Crystals of two elements: net spin moment per atom and density of states near the Fermi level

Below you'll find 10 crystals of two elements with their net spin moment per atom and density of states near the Fermi level. These are calculated values. The method was PBEsol+SOC, run in VASP. Before these calculations, the structures were relaxed with PBEsol. The mean atomic mass column comes straight from the formula, not from any calculation.

| crystal | net moment per atom (μB) | DOS within 0.2 eV of the Fermi level (states/eV per atom) | mean atomic mass (u) |
|---|---|---|---|
| YCo2 (cubic Laves) | 0.550 | 1.325 | 69 |
| MnTe (zinc blende) | 2.427 | 0.618 | 91 |
| VAu2 (Immm) | 0.545 | 1.095 | 148 |
| MnRu (CsCl type) | 1.519 | 0.648 | 78 |
| Fe3N2 (I4/mmm) | 1.125 | 0.835 | 39 |
| Mn3Sn (P6_3/mmc) | 1.249 | 1.055 | 71 |
| FeNi (P4/mmm) | 1.574 | 0.638 | 57 |
| Fe3Sn (Cu3Au type) | 1.620 | 0.922 | 72 |
| MnCo (CsCl type) | 1.995 | 0.897 | 57 |
| Mn3N2 (I4/mmm) | 1.299 | 0.709 | 39 |

MnTe has the largest net spin moment per atom in the table, at 2.427 μB. VAu2 has the smallest, at 0.545 μB. Density of states near the Fermi level and net spin moment per atom mostly move in opposite directions. Where the density of states near the Fermi level is higher, the net spin moment per atom is usually smaller. Fe3Sn and Mn3N2 go against this. Fe3Sn has the higher density of states near the Fermi level, 0.922 states/eV per atom against 0.709 states/eV per atom. Yet its net spin moment per atom is larger, 1.620 μB against 1.299 μB. Averaged over the 5 crystals that contain manganese, the net spin moment per atom is 1.698 μB. For the rest it is 1.083 μB.